Maximum atomic spin moment, gap between filled and empty levels and change in volume per atom of point defects in crystals that contain oxygen from calculation

In a series of unnamed-code calculations with r2SCAN, the maximum atomic spin moment, gap between filled and empty levels and change in volume per atom were determined for 12 point defects in crystals that contain oxygen, and the table summarizes the outcome.

| crystal | crystal structure | defect | max. spin moment of an atom (μB) | gap between filled and empty levels (eV) | change in volume (%) |
|---|---|---|---|---|---|
| SnSiO4 | C222_1 | Ga-doped, cell of 24 atoms | 0.13 | 0.000 | -1.0 |
| SnPb3O6 | R-3 | 8.33% In | 0.04 | 0.000 | -0.9 |
| Ta2O5 | Pmmn | 12.5% Rh | 0.76 | 0.704 | -0.7 |
| BiFeO3 | R3c | Cr-doped, cell of 30 atoms | 3.92 | 1.331 | -0.7 |
| SrTiO3 | cubic perovskite | In-doped, cell of 40 atoms | 0.47 | 0.341 | -0.1 |
| SnO2 | I4_1/amd | N-doped, cell of 30 atoms | 0.73 | 2.076 | 0.7 |
| MgGeO3 | R-3 | Mn-doped, cell of 40 atoms | 4.27 | 2.353 | 1.0 |
| SiO2 | P4_12_12 | 3.12% C | 1.04 | 3.050 | 2.0 |
| In2Si2O7 | Fd-3m | Ga-doped, cell of 44 atoms | 0.11 | 0.000 | 2.1 |
| LuScSi2O7 | C2 | Sb-doped, cell of 44 atoms | 0.23 | 0.875 | 2.5 |
| Ba3SrTa2O9 | P6_3/m | Cl-doped, cell of 30 atoms | 0.18 | 0.692 | 2.5 |
| LaAlO3 | R-3c | 12.5% Pb | 0.23 | 0.544 | 6.6 |

Comparing the gap between filled and empty levels with the change in volume per atom, we find no consistent pattern in these data. The calculated change in volume per atom reaches its largest value for LaAlO3 with 12.5% Pb, namely 6.6 %, and its smallest for Ga-doped SnSiO4, namely -1.0 %.